**Density and formation energy of crystals that contain arsenic**

Calculated values of density and formation energy are given for 11 crystals that contain arsenic. The calculations used r2SCAN in GPAW 26.7.0.

| crystal | density (g/cm³) | formation energy (eV/atom) |
|---|---|---|
| CsHg4As3 (P4/mmm) | 8.41 | -0.0556 |
| GaInBiAs (Pmm2) | 6.48 | -0.1779 |
| Al4AsP3 (Pm-3m) | 3.43 | -0.3390 |
| Al4Sb3As (I-42m) | 4.12 | -0.3522 |
| In6As5P (Pm) | 5.43 | -0.3937 |
| TaNbMo2As8 (P1) | 8.38 | -0.4118 |
| AlGaIn4As6 (Cm) | 5.27 | -0.4299 |
| AlGa4SbAs4 (Cm) | 5.03 | -0.4330 |
| Al2Ga6As7P (Cm) | 4.72 | -0.5041 |
| YPtAs (half-Heusler) | 9.16 | -1.2843 |
| CsCdAs3O6 (R3) | 4.25 | -1.3442 |

The highest density belongs to YPtAs and the lowest density to Al4AsP3. The data show no evident relation between the density and the formation energy. The mean density is 4.51 g/cm³ over the 5 crystals that contain aluminium and 7.02 g/cm³ over the remainder.